## Point defects in crystals that contain niobium: maximum gap near the Fermi level and defect formation energy

I calculated the maximum gap near the Fermi level and defect formation energy for 9 point defects in crystals that contain niobium with PBEsol, using SIESTA, and list the results below.

| crystal | crystal structure | defect | max. gap near the Fermi level (eV) | defect formation energy (eV) |
|---|---|---|---|---|
| LiNbO3 | R-3 | Nb vacancy, cell of 39 atoms | 2.54 | 16.506 |
| KNbO3 | Amm2 | Nb vacancy, −1% biaxial strain in the (100) plane, cell of 29 atoms | 1.52 | 13.332 |
| Li2NbBiO6 | R3 | Bi vacancy, cell of 39 atoms | 0.82 | 7.732 |
| Li2TaNbO6 | R3 | O vacancy (site 2 of 2), cell of 39 atoms | 3.01 | 6.460 |
| Ta3NbO10 | Amm2 | O vacancy (site 5 of 6), cell of 27 atoms | 1.68 | 6.160 |
| NbCo2SbS2 | Pmn2_1 | S vacancy (next to 3 Co and 1 Nb), cell of 23 atoms | 0.26 | 2.953 |
| NbPO5 | P4/nmm | O interstitial, cell of 29 atoms | 1.86 | 1.267 |
| TaNbO5 | Pmm2 | Nb-on-Ta antisite, cell of 28 atoms | 1.75 | 0.702 |
| ScNbO4 | P2/c | Sc interstitial, cell of 25 atoms | 2.31 | -0.211 |

I find the largest value of maximum gap near the Fermi level for the O vacancy in Li2TaNbO6, 3.01 eV, and the smallest for the S vacancy in NbCo2SbS2, 0.26 eV. I see no clear relation between defect formation energy and maximum gap near the Fermi level in this table. The defect energies are for neutral defects, with atoms exchanged with the pure elements.